Below are 11 crystals of space group Pmm2 that contain sulfur. For each, the table gives lattice parameter a and band gap as calculated with PBE in GPAW 26.7.0.

| crystal | a (Å) | band gap (eV) |
|---|---|---|
| Mg2CdHgTe3S | 4.54 | 0.760 |
| Pb8Te3Se3S2 | 4.44 | 0.543 |
| Cd4TeSe2S | 4.40 | 0.349 |
| Cd4TeS3 | 4.30 | 0.409 |
| Ge2Pb2Te2SeS | 4.21 | 0.285 |
| MgCdSeS | 4.21 | 1.587 |
| ZnGeSeS | 3.91 | 0.000 |
| NaLiMn2S4 | 3.48 | 0.000 |
| ZrCrS2 | 3.33 | 0.000 |
| ZrMoS2 | 3.31 | 0.000 |
| ZrWS2 | 3.30 | 0.000 |

The lattice parameter a follows the band gap in most cases. A larger band gap tends to mean a larger lattice parameter a. MgCdSeS goes against this: its band gap is larger than that of Cd4TeSe2S (1.587 eV against 0.349 eV), yet its lattice parameter a is smaller (4.21 Å against 4.40 Å). The largest lattice parameter a is that of Mg2CdHgTe3S, at 4.54 Å. The smallest lattice parameter a is that of ZrWS2, at 3.30 Å. Whether each crystal can be made is not shown by calculations like these. Some may exist only on paper.